Properties of point defects in crystals that contain cadmium: change in volume per atom and distance to the site's neighbours

Listed here are change in volume per atom and distance to the site's neighbours for 16 point defects in crystals that contain cadmium. The values were obtained from calculations with PBE in VASP.

| crystal | crystal structure | defect | change in volume (%) | mean distance to neighbours (Å) |
|---|---|---|---|---|
| MgZn3Cd2O6 | P3m1 | 16.7% Al | −0.556 | 1.916 |
| Cd4SiSnO8 | F-43m | 12.5% Al | −3.152 | 2.011 |
| MgZnCdO3 | Cmc2_1 | 16.7% N | 0.339 | 2.087 |
| CdO | rock salt | N-doped, cell of 32 atoms | 0.049 | 2.375 |
| MgZn2Cd3S6 | P3m1 | Ag-doped, cell of 36 atoms | −0.681 | 2.498 |
| Zn3Cd3Se2S4 | P3m1 | Ag-doped, cell of 36 atoms | 0.633 | 2.570 |
| Mg2Cd4SeS5 | P3m1 | Au-doped, cell of 36 atoms | 0.063 | 2.574 |
| CdS | I-4m2 | Hg-doped, +2% biaxial strain in the (001) plane, cell of 32 atoms | 0.164 | 2.606 |
| CdHgSeS | R3m | 14.3% As | −0.135 | 2.607 |
| CdHgS2 | Pmm2 | 8.33% As | 0.925 | 2.618 |
| BaCd2P2 | P-3m1 | Ge-doped, cell of 30 atoms | 0.805 | 2.740 |
| MgZnCd2Se4 | I-4 | Na-doped, cell of 32 atoms | 1.196 | 2.780 |
| Zn2Cd2HgS5 | R3m | 20% Bi | 9.344 | 2.781 |
| ZnCdTe2 | P-4m2 | 12.5% In, −2% biaxial strain in the (001) plane | 1.713 | 2.950 |
| CdTe | wurtzite | In-doped, cell of 36 atoms | 1.081 | 2.950 |
| ZnCd2TeSe2 | P3m1 | 25% Bi | 4.082 | 2.964 |

Crystals with a larger change in volume per atom mostly have a larger distance to the site's neighbours as well. One exception is given by MgZnCdO3 with 16.7% N and CdHgSeS with 14.3% As, with values of change in volume per atom of 0.339 % and −0.135 % and values of distance to the site's neighbours of 2.087 Å and 2.607 Å. Here the crystal with the larger change in volume per atom, MgZnCdO3 with 16.7% N, has the smaller distance to the site's neighbours. Of the listed crystals, ZnCd2TeSe2 with 25% Bi has the largest distance to the site's neighbours, at 2.964 Å, and MgZn3Cd2O6 with 16.7% Al the smallest, at 1.916 Å.